We calculated the band gap and volume per atom of 7 crystals that contain tellurium with SCAN, using VASP, and collected the results in the table below.

```json
[
  {"crystal": "MgZnTe2", "structure": "P3m1", "band gap (eV)": 1.7, "volume per atom (Å³)": 30.846},
  {"crystal": "Zn2TeS", "structure": "P3m1", "band gap (eV)": 0.7, "volume per atom (Å³)": 23.743},
  {"crystal": "Hg2TeS", "structure": "P3m1", "band gap (eV)": 0.0, "volume per atom (Å³)": 29.943},
  {"crystal": "Cd2TeS", "structure": "P3m1", "band gap (eV)": 0.4, "volume per atom (Å³)": 29.809},
  {"crystal": "SrTe", "structure": "rock salt", "band gap (eV)": 2.1, "volume per atom (Å³)": 37.639},
  {"crystal": "BeTe", "structure": "NiAs type", "band gap (eV)": 0.0, "volume per atom (Å³)": 19.098},
  {"crystal": "Li6TeC", "structure": "P-6m2", "band gap (eV)": 0.0, "volume per atom (Å³)": 15.416}
]
```

Along Zn2TeS 0.7 eV, Cd2TeS 0.4 eV, Hg2TeS 0.0 eV, where only one element changes down its group, the band gap drops step by step. The band gap mostly goes up with the volume per atom. Hg2TeS and Zn2TeS go against this. Hg2TeS has the larger volume per atom (29.943 Å³ against 23.743 Å³), yet its band gap is smaller (0.0 eV against 0.7 eV).